### Table of density and mean nearest-neighbour distance for crystals of space group R-3m

The following table contains calculated values: the density and mean nearest-neighbour distance of 7 crystals of space group R-3m, obtained with PET-OMat-S+D3(BJ) in UPET.

| crystal | density (g/cm³) | mean nearest-neighbour distance (Å) |
|---|---|---|
| Bi2Se3 | 7.672 | 2.9045 |
| Sb2Se3 | 6.030 | 2.8364 |
| MgTe | 3.969 | 2.7812 |
| As2Se3 | 5.628 | 2.6609 |
| In2S3 | 4.893 | 2.5825 |
| Cs4CdNi3F12 | 5.114 | 2.2524 |
| LiAlO2 | 3.443 | 1.9569 |

The highest density is found for Bi2Se3 and the lowest for LiAlO2. In general, a higher density goes together with a larger mean nearest-neighbour distance. Compare Cs4CdNi3F12 with MgTe. The density is higher for Cs4CdNi3F12 (5.114 g/cm³, against 3.969 g/cm³), while the mean nearest-neighbour distance of Cs4CdNi3F12 is smaller (2.2524 Å, against 2.7812 Å).